The table lists the lattice thermal conductivity at 300 K and mean nearest-neighbour distance of 6 crystals that contain arsenic, calculated with r2SCAN in the unnamed plane-wave code.

```
crystal,structure,lattice thermal conductivity at 300 K (W/(m K)),mean nearest-neighbour distance (Å)
Ga3InSb2As2,P3m1,18.1,2.565
Al3InAs4,Pmm2,26.3,2.476
Al3InAs4,Amm2,29.5,2.476
Ga3AlAs4,Amm2,34.9,2.454
Ga3As2P,I-4m2,36.5,2.413
Ga4AsP3,P3m1,49.8,2.375
```

In terms of lattice thermal conductivity at 300 K, Ga4AsP3 comes top with 49.8 W/(m K) and Ga3InSb2As2 bottom with 18.1 W/(m K). The lattice thermal conductivity at 300 K and the mean nearest-neighbour distance tend to move in opposite directions across the table.